For 10 point defects in crystals that contain oxygen, the table gives maximum atomic spin moment and distance to the site's neighbours. The values come from PBE calculations that I run in the unnamed code.

| crystal | crystal structure | defect | max. spin moment of an atom (μB) | mean distance to neighbours (Å) |
|---|---|---|---|---|
| BiFeO3 | R3c | Ge-doped, cell of 30 atoms | 3.65 | 1.96 |
| Li2Mn3CdO8 | R-3m | Be-doped, cell of 28 atoms | 2.42 | 1.62 |
| NiAgO2 | R-3m | 14.3% Ge | 0.90 | 1.94 |
| V2MoO8 | – | Hf-doped, sheet, cell of 33 atoms | 0.71 | 2.03 |
| CaSb2O6 | P-31m | 2.08% N | 0.67 | 2.09 |
| ZnCd3O4 | P-43m | Cu-doped, cell of 32 atoms | 0.58 | 1.99 |
| YTaO4 | P2/c | 12.5% N | 0.55 | 1.95 |
| BaBe3O4 | P-62c | N-doped, cell of 64 atoms | 0.50 | 1.72 |
| Zn3CdO4 | P3m1 | P-doped, cell of 48 atoms | 0.27 | 2.30 |
| LaNbO4 | I4_1/a | Ti-doped, cell of 24 atoms | 0.14 | 1.85 |

P-doped Zn3CdO4 has the largest distance to the site's neighbours in the table, 2.30 Å, and Be-doped Li2Mn3CdO8 the smallest, 1.62 Å. In this table, the distance to the site's neighbours does not follow the maximum atomic spin moment in any clear way.